## Crystals that contain aluminium: effective hole mass and band gap

The unnamed code was used with r2SCAN+D3(BJ) for all entries. The table holds effective hole mass and band gap. It covers 13 crystals that contain aluminium.

```json
[
  {"crystal": "AlGa3InAs5", "structure": "R3m", "hole mass (mₑ)": 0.2, "band gap (eV)": 0.603},
  {"crystal": "AlGa2Tl3TeSe5", "structure": "Cm", "hole mass (mₑ)": 0.2, "band gap (eV)": 0.674},
  {"crystal": "Al4GeSb2Te", "structure": "I-42m", "hole mass (mₑ)": 0.2, "band gap (eV)": 1.316},
  {"crystal": "Al8Se5S3", "structure": "P3m1", "hole mass (mₑ)": 0.6, "band gap (eV)": 1.526},
  {"crystal": "AlGa2In3P6", "structure": "Cm", "hole mass (mₑ)": 0.3, "band gap (eV)": 1.552},
  {"crystal": "Al2Se5", "structure": "C2/m", "hole mass (mₑ)": 0.8, "band gap (eV)": 1.555},
  {"crystal": "Al3AsP2", "structure": "P3m1", "hole mass (mₑ)": 0.3, "band gap (eV)": 1.681},
  {"crystal": "AlGa7P8", "structure": "P-4m2", "hole mass (mₑ)": 0.3, "band gap (eV)": 1.790},
  {"crystal": "SrZrAl2O6", "structure": "P4/mmm", "hole mass (mₑ)": 0.8, "band gap (eV)": 2.148},
  {"crystal": "AlGaInN3", "structure": "Cc", "hole mass (mₑ)": 0.5, "band gap (eV)": 2.172},
  {"crystal": "LaAl2BiO6", "structure": "P-3m1", "hole mass (mₑ)": 2.0, "band gap (eV)": 2.616},
  {"crystal": "Ga3AlN4", "structure": "Pm", "hole mass (mₑ)": 0.6, "band gap (eV)": 2.951},
  {"crystal": "AlCl3", "structure": "C2/m", "hole mass (mₑ)": 1.5, "band gap (eV)": 5.839}
]
```

Compare the band gap with the effective hole mass. Crystals with a larger band gap mostly have a larger effective hole mass too. This is a tendency, not a rule. Not every pair fits. AlGa7P8 has the larger band gap, 1.790 eV compared with 1.526 eV for Al8Se5S3. Its effective hole mass, 0.3 mₑ, is smaller than the 0.6 mₑ of Al8Se5S3.